For 16 crystals of space group P4/mmm we calculated the volume per atom, elastic constant C11, bulk modulus and elastic constant C44 with MACE-MPA-0, using MACE. The results are collected in the table below.

\begin{tabular}{lrrrr}
\hline
crystal & volume per atom (Å³) & C11 (GPa) & bulk modulus (GPa) & C44 (GPa) \\
\hline
Cs2BrCl & 39.57 & 32 & 14.2 & 4 \\
Ba3ZnP2O & 31.12 & 52 & 33.0 & 4 \\
Y2PCl3 & 27.75 & 121 & 53.9 & 14 \\
TiVSi2 & 15.01 & 187 & 113.8 & 15 \\
CoCu9Pt2 & 12.60 & 188 & 149.7 & 91 \\
RbLaRu2O6 & 12.90 & 222 & 172.5 & 64 \\
Zr2CuOs & 17.72 & 223 & 155.1 & 57 \\
TiAl & 16.15 & 227 & 125.1 & 117 \\
Lu2PN & 17.55 & 243 & 135.4 & 80 \\
Mn5Co3Pt2 & 13.18 & 250 & 184.3 & 129 \\
MnFeNiPt & 13.25 & 260 & 188.3 & 124 \\
CsLuTi2O6 & 12.29 & 268 & 178.5 & 20 \\
CoNi6Sn & 11.91 & 273 & 187.6 & 111 \\
Al2CuRh3 & 13.39 & 291 & 189.5 & 118 \\
FeCoNi6 & 11.07 & 307 & 214.9 & 139 \\
ZrRuN2 & 11.10 & 364 & 277.6 & 44 \\
\hline
\end{tabular}

A higher bulk modulus is, on the whole, accompanied by a higher elastic constant C11. The comparison of RbLaRu2O6 with Lu2PN runs counter to this trend. Although RbLaRu2O6 has the higher bulk modulus of the two (172.5 GPa against 135.4 GPa), its elastic constant C11 is lower (222 GPa against 243 GPa). Crystals that contain phosphorus, of which there are 3, show a mean elastic constant C11 of 139 GPa, against 238 GPa for the rest of the table. The highest elastic constant C11 in the table is that of ZrRuN2 (364 GPa), and the lowest is that of Cs2BrCl (32 GPa).